A table of minimum direct gaps for crystals of space group Cc

The table gives calculated minimum direct gaps for 11 crystals of space group Cc. The calculations were done in GPAW 26.7.0 at the HSE06@PBE level. Before these calculations, the crystal structures had been relaxed with PBEsol. Unlike the other columns, the mean atomic mass is taken from the formula and not from the calculations.

```
crystal     minimum direct gap (eV)  mean atomic mass (u)
SiO2                           7.42                 20.03
SiS2                           3.85                 30.74
LiNbSO2                        2.03                 32.78
ZnSiS3                         3.57                 37.93
Ga2CdO4                        2.71                 45.12
AlIn2P3                        2.19                 58.26
SiSe2                          2.92                 62.01
SrLa2P2Cl2                     1.92                 71.18
GaAuS3                         1.18                 72.57
GaB2Sb3                        1.41                 76.10
BaSeO                          2.71                 77.43
```

In general, the mean atomic mass goes down as the minimum direct gap goes up, although not in every case. One case that goes against this is SiSe2 compared with LiNbSO2. With a minimum direct gap of 2.92 eV against 2.03 eV, SiSe2 has the larger minimum direct gap, but its mean atomic mass of 62.01 u is higher than the 32.78 u of LiNbSO2.